# Point defects in crystals that contain aluminium: density of states near the Fermi level and distance to the site's neighbours

Set out below are the density of states near the Fermi level and distance to the site's neighbours of 9 point defects in crystals that contain aluminium. Every value was calculated with the unnamed plane-wave code, using PBEsol.

```
crystal      crystal structure                                           defect  DOS within 0.4 eV of the Fermi level (states/eV per atom)  mean distance to neighbours (Å)
ScAl3               Cu3Au type                                         12.5% Ti                                                        0.3                             2.84
Al3Cu                     C2/m                       Si-doped, cell of 36 atoms                                                        0.3                             2.76
Al2NiPt                 I4/mmm                       Pd-doped, cell of 32 atoms                                                        0.4                             2.76
Al5Mo                     R-3c                        V-doped, cell of 48 atoms                                                        0.3                             2.75
TiAl2NiCu4                Pmmm  12.5% Ge, +1% biaxial strain in the (010) plane                                                        0.6                             2.66
Al6Cu3IrRu4               Amm2                                         8.33% Sn                                                        0.5                             2.58
AlCo                 CsCl type                       Zn-doped, cell of 32 atoms                                                        0.4                             2.46
AlMoB                     Cmcm                                            25% W                                                        0.2                             2.35
Ti4NbAl2C3                 R3m                        S-doped, cell of 40 atoms                                                        0.4                             2.28
```

One looks in vain here for a systematic link between the distance to the site's neighbours and the density of states near the Fermi level. The distance to the site's neighbours ranges from 2.28 Å for S-doped Ti4NbAl2C3 to 2.84 Å for ScAl3 with 12.5% Ti.